For 8 films with (001) faces, the table reports the minimum direct gap and ionisation energy as calculated with PBE in GPAW. The crystal structures come from an earlier relaxation with a different method, PBEsol.

| crystal | crystal structure | film | minimum direct gap (eV) | ionisation energy (eV) |
|---|---|---|---|---|
| ZrHfO4(001) | P2_1 | 10.5 Å | 2.209 | 3.8 |
| K2MgH2F2(001) | I4/mmm | 6.6 Å | 3.743 | 4.2 |
| Si3Ge(001) | P2/m | 13.4 Å, H-capped | 0.767 | 4.3 |
| Si(001) | C2/m | 7.9 Å, H-capped | 1.353 | 4.9 |
| Sb2O3(001) | Pccn | 10.8 Å | 2.018 | 5.0 |
| LiInO2(001) | I4_1/amd | 4.6 Å | 1.128 | 5.3 |
| SnO2(001) | rutile | 8.0 Å | 0.624 | 6.4 |
| SiO2(001) | P4_12_12 | 7.0 Å | 3.865 | 7.8 |

Knowing the ionisation energy of a crystal here says little about its minimum direct gap. Of all entries, SiO2(001) has the highest ionisation energy (7.8 eV) and ZrHfO4(001) the lowest ionisation energy (3.8 eV).